Listed here are 7 films that contain magnesium with their ionisation energy, band gap and electron affinity, all calculated with LAK using VASP 6.6.1. All crystal structures were relaxed beforehand with PBEsol.

```
crystal,crystal structure,film,ionisation energy (eV),band gap (eV),electron affinity (eV)
Mg2TeS(11-20),–,"9 Å, S at the surface",6.40,3.5,2.8
MgTe(10-10),wurtzite,4.0 Å,6.05,3.4,2.6
CaMgTe2(11-20),P3m1,9.5 Å,5.69,3.0,2.6
MgZnCd3Te5(11-20),R3m,9.0 Å,5.58,2.2,3.3
Mg2ZnCdS4(11-20),R-3m,5.5 Å,4.81,0.4,4.4
Mg3P2(11-20),P-3m1,8.3 Å,4.59,1.6,3.0
NaMgAs(001),P4/nmm,14.2 Å,3.19,1.7,1.5
```

The ionisation energy ranges from 3.19 eV for NaMgAs(001) to 6.40 eV for Mg2TeS(11-20). Crystals with a larger band gap tend to have a higher ionisation energy as well. The tendency does not hold for NaMgAs(001) and Mg2ZnCdS4(11-20). Here the crystal with the larger band gap, NaMgAs(001) (1.7 eV against 0.4 eV), has the lower ionisation energy (3.19 eV against 4.81 eV). The 4 crystals that contain tellurium have a mean ionisation energy of 5.93 eV, against 4.20 eV for the rest.